# Calculated Poisson's ratio, Young's modulus and transverse speed of sound for crystals of space group R3

We consider 6 crystals of space group R3. Their Poisson's ratio, Young's modulus and transverse speed of sound were calculated with MACE 0.3.16 at the MACE-MPA-0+D3(BJ) level and are listed below. The mean atomic mass is not a result of the calculations. It follows directly from the chemical formula.

```
crystal  mean atomic mass (u)  Poisson's ratio  Young's modulus (GPa)  transverse speed of sound (km/s)
Ga5BN6                  36.96            0.257                 257.16                              4.13
ScAl3O6                 22.19            0.268                 295.94                              5.42
LuY3O6                  53.77            0.305                 168.57                              3.22
ScGa3O6                 35.01            0.319                 205.69                              3.71
ScIn3O6                 48.54            0.321                 174.91                              3.23
GdGa3O6                 46.24            0.329                 167.55                              2.99
```

The Young's modulus is highest for ScAl3O6, at 295.94 GPa, and lowest for GdGa3O6, at 167.55 GPa. For these crystals, the transverse speed of sound and the Young's modulus place the entries in one and the same order. Along ScAl3O6 295.94 GPa, ScGa3O6 205.69 GPa, ScIn3O6 174.91 GPa, where one element descends its group, the Young's modulus falls steadily.